# Calculated surface energy and mean nearest-neighbour distance of films with (010) faces

The table lists the surface energy and mean nearest-neighbour distance of 9 films with (010) faces, calculated with MACE-MPA-0 in MACE.

| crystal | crystal structure | film | surface energy (J/m²) | mean nearest-neighbour distance (Å) |
|---|---|---|---|---|
| Sn3Te2Se(010) | C2/m | 6.6 Å | 0.39 | 3.0411 |
| TlAgTe(010) | Pnma | 7.3 Å | 0.17 | 2.9446 |
| CuAuSn8(010) | C222 | 17.6 Å | 0.32 | 2.7997 |
| PbO2(010) | Pbcn | 14.8 Å | 0.82 | 2.1618 |
| Sc2AlN3(010) | Immm | 4.5 Å | 0.90 | 2.0702 |
| CrPbO4(010) | Cmmm | 6.7 Å | 0.50 | 2.0016 |
| ScIn2Cu3O6(010) | C2/m | 9.8 Å | 0.86 | 1.9193 |
| Al3InN4(010) | Cm | 8.0 Å | 1.67 | 1.8903 |
| SiC(010) | Cm | 4.2 Å | 1.25 | 1.6790 |

Where the surface energy is higher, the mean nearest-neighbour distance is mostly smaller. Sn3Te2Se(010) and TlAgTe(010) go against this: Sn3Te2Se(010) has the higher surface energy (0.39 J/m² against 0.17 J/m²), yet its mean nearest-neighbour distance is larger (3.0411 Å against 2.9446 Å). Al3InN4(010) has the highest surface energy in the table (1.67 J/m²) and TlAgTe(010) the lowest (0.17 J/m²).